### Computed net spin moment per atom and band gap on the k-point mesh of crystals that contain vanadium

The following table summarizes calculated net spin moment per atom and band gap on the k-point mesh for 10 crystals that contain vanadium. The calculations employed PBE+U as implemented in VASP 6.6.1. Gaps under 0.1 eV are given as zero.

```
crystal     structure  net moment per atom (μB)  gap on the k-point mesh (eV)
Eu3VB7           Cmcm                     1.901                          0.00
Sr3VFe2O8          P1                     0.286                          1.11
LiVPd2O4       P4/nmm                     0.250                          1.07
Sr5V4NiO14         P1                     0.250                          1.04
VPdPb3O6         R-3c                     0.191                          0.00
BaV3O8         P2_1/m                     0.083                          1.96
Rb3V3B2O12       P31m                     0.000                          1.78
VPb3O4F3           R3                     0.000                          3.65
RbV2TlO6           Pm                     0.000                          2.44
MgVAgO4          Pnma                     0.000                          2.19
```

The data indicate an inverse tendency: where the net spin moment per atom is larger, the band gap on the k-point mesh is mostly smaller. This tendency is not without exceptions. Although Sr3VFe2O8 has the larger net spin moment per atom (0.286 μB against 0.191 μB for VPdPb3O6), its band gap on the k-point mesh of 1.11 eV is larger than that of VPdPb3O6, 0.00 eV.